### Table of minimum direct gap and mean nearest-neighbour distance for crystals that contain indium

The minimum direct gap and mean nearest-neighbour distance in this table belong to 7 crystals that contain indium and result from calculations with vdW-DF in SIESTA 5.4.2. The column with the mean atomic mass follows from the formula and does not depend on the calculations.

| crystal | minimum direct gap (eV) | mean atomic mass (u) | mean nearest-neighbour distance (Å) |
|---|---|---|---|
| Al3InO6 (R3) | 3.4 | 29.18 | 1.927 |
| AlGaIn2N4 (Fmm2) | 0.7 | 47.80 | 2.012 |
| Sc3AlInN5 (Cm) | 1.7 | 34.67 | 2.196 |
| Sc4In3N7 (R3m) | 1.4 | 44.45 | 2.313 |
| YScIn2N4 (Fmmm) | 1.1 | 52.44 | 2.347 |
| AlGaIn2P4 (Fmm2) | 1.0 | 56.28 | 2.470 |
| GaInP2 (P3m1) | 0.3 | 61.62 | 2.500 |

GaInP2 has the largest mean nearest-neighbour distance in the table, 2.500 Å, and Al3InO6 has the smallest, 1.927 Å. Sort the table by mean atomic mass, and the mean nearest-neighbour distance mostly increases along with it. Compare AlGaIn2N4 and Sc3AlInN5: the mean atomic mass is 47.80 u for AlGaIn2N4 and 34.67 u for Sc3AlInN5, while the mean nearest-neighbour distance is 2.012 Å and 2.196 Å. So AlGaIn2N4 has the higher mean atomic mass but a smaller mean nearest-neighbour distance. These calculations do not tell us whether all of these crystals can be made. Some of them exist only on paper.